Crystals of space group P6_3/mmc, volume per atom and density

Below are volume per atom and density of 9 crystals of space group P6_3/mmc, calculated with PBEsol using the unnamed code. Only the mean atomic mass is not a calculated value. It follows from the formula.

```
crystal  mean atomic mass (u)  volume per atom (Å³)  density (g/cm³)
CrO2                       28                  10.6             4.39
TiB                        29                  14.0             3.48
Ti2O                       37                  12.0             5.17
GaN                        42                  11.2             6.20
Ni2Si                      48                  10.6             7.58
Zr2O                       66                  15.9             6.92
Ge2Sn                      88                  21.1             6.94
Hf2O                      124                  15.2            13.56
Cs                        133                 111.1             1.99
```

Going down the group (Ti2O 12.0 Å³, Zr2O 15.9 Å³, Hf2O 15.2 Å³), the volume per atom does not change in one direction. Crystals with a larger volume per atom mostly have a higher mean atomic mass too. One exception is TiB. Its volume per atom is larger than that of Ni2Si (14.0 Å³ vs 10.6 Å³), but its mean atomic mass is lower (29 u vs 48 u).